## Longitudinal speed of sound, Debye temperature and lattice parameter a for a set of crystals of space group P4/mmm that contain boron

Calculated with PBEsol in the unnamed plane-wave code, the longitudinal speed of sound, Debye temperature and lattice parameter a of 8 crystals of space group P4/mmm that contain boron are summarized in the following table.

```
crystal,longitudinal speed of sound (km/s),elastic Debye temperature (K),a (Å)
TiVB2,8.83,763.54,3.08
ZrVB2,7.75,644.56,3.24
TiTaB2,6.75,569.84,3.20
HfVB2,6.31,530.86,3.21
ZrTaB2,6.44,526.96,3.32
HfTiB2,6.03,472.42,3.29
ZrHfSiB,5.54,398.27,3.60
LaCd2Ru2B,4.97,339.25,4.25
```

Crystals with a higher Debye temperature tend to have a smaller lattice parameter a. Exceptions do occur. ZrVB2 has a higher Debye temperature than TiTaB2 (644.56 K against 569.84 K), yet its lattice parameter a is larger (3.24 Å against 3.20 Å). At 4.25 Å, the lattice parameter a of LaCd2Ru2B is the largest in the table. That of TiVB2, 3.08 Å, is the smallest.